Computed volume per atom, shear modulus and Poisson's ratio of crystals of four elements

Listed here are 9 crystals of four elements with their volume per atom, shear modulus and Poisson's ratio. These are calculated values, obtained with MACE-MPA-0 in MACE 0.3.16, not measurements.

```
crystal              volume per atom (Å³)  shear modulus (GPa)  Poisson's ratio
Al8NiAgIr2 (C222)                  15.740                44.09            0.352
CuAgSb2Se4 (Pmn2_1)                26.378                12.36            0.322
TiNbIr2O8 (Cmmm)                   11.433                73.30            0.352
Ir2RuWO8 (Cmmm)                    11.320                75.14            0.360
Zn2HgSeS2 (P3m1)                   23.388                20.55            0.332
NiAu2PtSi4 (Pm)                    16.560                25.37            0.376
TiV3Co8Sn4 (Pm-3m)                 13.574                26.82            0.428
Mg6Si2SO (C2/m)                    18.720                11.97            0.408
ZrHf2Ti2N5 (R-3m)                  10.974               133.82            0.280
```

Broadly, the volume per atom moves against the shear modulus: a higher shear modulus mostly goes with a smaller volume per atom. Compare Al8NiAgIr2 with TiV3Co8Sn4: the shear modulus of Al8NiAgIr2 is higher (44.09 GPa against 26.82 GPa), while its volume per atom is larger (15.740 Å³ against 13.574 Å³). This runs against the tendency. Among these crystals the volume per atom is largest for CuAgSb2Se4 and smallest for ZrHf2Ti2N5, with values of 26.378 Å³ and 10.974 Å³.